Below are 12 sheets that contain oxygen with their electron affinity, mean nearest-neighbour distance and ionisation energy. We computed them with rev-vdW-DF2, using VASP 6.6.1.

```
crystal,form,electron affinity (eV),mean nearest-neighbour distance (Å),ionisation energy (eV)
CdPbO2,single layer,2.708,2.248,4.129
MgSn2O3,single layer,2.891,2.115,4.966
Sn2PbO3,2 layers,3.188,2.221,4.671
SnSO4,single layer,3.980,1.605,8.364
SnO,5 layers,4.007,2.245,4.412
Tl2O,3 layers,4.076,2.552,4.909
Bi2S2O,2 layers,4.583,2.515,5.287
ZnPtO2,3 layers,5.219,2.060,5.918
WO2,"turned 180°, O over O",5.263,2.051,6.517
NiPO3,2 layers,6.622,1.674,7.289
MoO3,single layer,7.016,1.769,8.685
NiPtO4,single layer,7.041,1.923,7.593
```

In most cases, the crystal with the higher ionisation energy also has the larger electron affinity. SnSO4 and ZnPtO2 break the trend. With 8.364 eV, the ionisation energy of SnSO4 is higher than the 5.918 eV of ZnPtO2. The electron affinity of SnSO4 is smaller, though: 3.980 eV against 5.219 eV.

This also happens for MgSn2O3 and SnO. MgSn2O3 has the higher ionisation energy, 4.966 eV compared with 4.412 eV. Still, the electron affinity of MgSn2O3 is smaller, 2.891 eV compared with 4.007 eV. The 4 crystals that contain tin have a mean electron affinity of 3.516 eV. For the others, the mean is 5.316 eV. The electron affinity is largest for NiPtO4, with 7.041 eV, and smallest for CdPbO2, with 2.708 eV.